# Point defects in crystals that contain sulfur: maximum gap near the Fermi level, distance to the site's neighbours and change in volume per atom

The table below lists maximum gap near the Fermi level, distance to the site's neighbours and change in volume per atom for 8 point defects in crystals that contain sulfur, all calculated with PBE in Quantum ESPRESSO.

```
crystal     crystal structure                      defect  max. gap near the Fermi level (eV)  mean distance to neighbours (Å)  change in volume (%)
Cu2S3O12                  R-3  Ni-doped, cell of 34 atoms                                 0.3                             1.94                 −2.95
MgZn4Se2S3                R3m                    16.7% Cl                                 0.4                             2.72                  3.47
Zn6Te2SeS3               P3m1  As-doped, cell of 36 atoms                                 0.5                             2.41                  0.29
Cd2SeS                   P3m1   P-doped, cell of 36 atoms                                 0.7                             2.52                  0.06
ZnCdSeS                  P3m1  Li-doped, cell of 36 atoms                                 0.9                             2.55                 −0.11
LiScS2                   R-3m  Cl-doped, cell of 28 atoms                                 1.7                             2.78                 −0.17
ZnS                  wurtzite  Br-doped, cell of 36 atoms                                 1.9                             2.68                  2.95
SrS                 rock salt   N-doped, cell of 32 atoms                                 2.0                             2.88                 −1.80
```

The maximum gap near the Fermi level runs from 0.3 eV for Ni-doped Cu2S3O12 up to 2.0 eV for N-doped SrS. Maximum gap near the Fermi level and distance to the site's neighbours tend to go up together here: where the maximum gap near the Fermi level is larger, the distance to the site's neighbours is mostly larger as well. Compare P-doped Cd2SeS with MgZn4Se2S3 with 16.7% Cl: maximum gap near the Fermi level is 0.7 eV and 0.4 eV, distance to the site's neighbours is 2.52 Å and 2.72 Å. So P-doped Cd2SeS has the larger maximum gap near the Fermi level but the smaller distance to the site's neighbours. Splitting the table: the 4 crystals that contain selenium average 0.6 eV in maximum gap near the Fermi level, the rest 1.5 eV.